Calculated formation energy, volume per atom and density of crystals that contain indium

We calculated the formation energy, volume per atom and density of 10 crystals that contain indium with PET-MAD-S 1.6, using UPET. The results are given in the table.

| crystal | structure | formation energy (eV/atom) | volume per atom (Å³) | density (g/cm³) |
|---|---|---|---|---|
| NaInCl4 | R-3m | -1.45 | 24.02 | 3.2 |
| In5Sb2As2P | R3m | -0.29 | 30.34 | 5.5 |
| Al2GaIn2Sb5 | Cm | -0.24 | 31.45 | 5.1 |
| LiTa2InN4 | I-4m2 | -0.79 | 10.62 | 10.5 |
| AlGaIn4As5P | Cm | -0.42 | 26.00 | 5.1 |
| InS | I4/mcm | -0.60 | 25.58 | 4.8 |
| Y3InC | Pm-3m | -0.72 | 23.75 | 5.5 |
| In2H2Cl3F | Fmmm | -0.95 | 21.88 | 3.4 |
| BaNaIn3P4 | P-43m | -0.39 | 29.03 | 4.0 |
| ScIn3N4 | Cm | -0.56 | 15.33 | 6.0 |

The volume per atom and the formation energy tend to rise together. Compare NaInCl4 and ScIn3N4. The volume per atom is 24.02 Å³ for NaInCl4 and 15.33 Å³ for ScIn3N4. The formation energy of NaInCl4, -1.45 eV/atom, is nevertheless lower than that of ScIn3N4, -0.56 eV/atom. The volume per atom of NaInCl4 (24.02 Å³) is close to that of Y3InC (23.75 Å³). The formation energy, however, is -1.45 eV/atom for NaInCl4 and -0.72 eV/atom for Y3InC. Al2GaIn2Sb5 has the highest formation energy, at -0.24 eV/atom, and NaInCl4 the lowest, at -1.45 eV/atom.